We report the calculated surface energy and mean nearest-neighbour distance of 7 films that contain tellurium. All values come from PET-OMAD-S runs in UPET.

```
crystal             crystal structure   film  surface energy (J/m²)  mean nearest-neighbour distance (Å)
Zn4HgTe2Se3(11-20)                R3m  8.3 Å                   0.21                               2.4799
ZnBeHgTe3(010)                     Cm  6.4 Å                   0.30                               2.4968
CdTe(11-20)                  wurtzite  9.2 Å                   0.22                               2.7635
Pb4Te2SeS(010)                   C2/m  8.8 Å                   0.32                               2.8646
Zr5Te4(110)                      I4/m  7.6 Å                   0.58                               2.8939
Ca2TeSe(11-20)                   R-3m  6.5 Å                   0.76                               2.9491
CaTe(001)                   rock salt  9.4 Å                   0.33                               3.1033
```

The largest mean nearest-neighbour distance belongs to CaTe(001) (3.1033 Å), the smallest to Zn4HgTe2Se3(11-20) (2.4799 Å). Crystals with a higher surface energy tend to have a larger mean nearest-neighbour distance as well. Compared with CdTe(11-20), ZnBeHgTe3(010) has a higher surface energy, 0.30 J/m² against 0.22 J/m², and nevertheless a smaller mean nearest-neighbour distance, 2.4968 Å against 2.7635 Å.